### Maximum gap near the Fermi level, change in volume per atom and distance to the site's neighbours of point defects in crystals that contain sulfur

This entry collects maximum gap near the Fermi level, change in volume per atom and distance to the site's neighbours of 16 point defects in crystals that contain sulfur. We calculated everything with PBEsol, using the unnamed code.

```
crystal      crystal structure                                             defect  max. gap near the Fermi level (eV)  change in volume (%)  mean distance to neighbours (Å)
SrCu2S2                 I4/mmm                          N-doped, cell of 25 atoms                               0.615                 -2.16                             2.01
MgS                     P6_3mc                         Al-doped, cell of 48 atoms                               2.925                 -0.27                             2.31
ZnS                     P6_3mc                         Cr-doped, cell of 32 atoms                               0.651                  0.25                             2.34
CdCu2SiS4               Pmn2_1                         Zn-doped, cell of 32 atoms                               1.137                 -1.49                             2.36
CdS                   wurtzite                                             25% Ti                               1.323                 -3.73                             2.42
CdSbS2Br                  C2/m                                             25% Si                               0.402                 -1.30                             2.50
GeS2                     I-42d                         Br-doped, cell of 48 atoms                               1.497                  2.09                             2.50
CaHgSO                  P6_3mc  12.5% F, +1.6% biaxial strain in the (0001) plane                               0.689                  1.27                             2.56
Li3NbS4                  P-43m                                           16.7% Ga                               1.809                  5.41                             2.64
PbS                  rock salt                         Sc-doped, cell of 54 atoms                               0.393                 -1.12                             2.65
In2S3                     R-3c                         Ge-doped, cell of 30 atoms                               0.420                  2.96                             2.69
Ga2TeS2                 I4_1md                         Cl-doped, cell of 30 atoms                               1.137                  0.85                             2.75
Lu4S5O                      C2                                              5% As                               1.175                  0.58                             2.80
CdAg2SnSeS3                 Cm                         Pb-doped, cell of 32 atoms                               0.247                  2.50                             2.84
TlS                     I4/mcm                         Zn-doped, cell of 32 atoms                               0.441                 -2.88                             3.20
Cs4Au6S5                  P31m                                             25% Ba                               2.121                 -5.31                             3.90
```

We see no clear connection between change in volume per atom and distance to the site's neighbours for these crystals. Of all crystals in the table, Li3NbS4 with 16.7% Ga has the largest change in volume per atom (5.41 %) and Cs4Au6S5 with 25% Ba the smallest change in volume per atom (-5.31 %).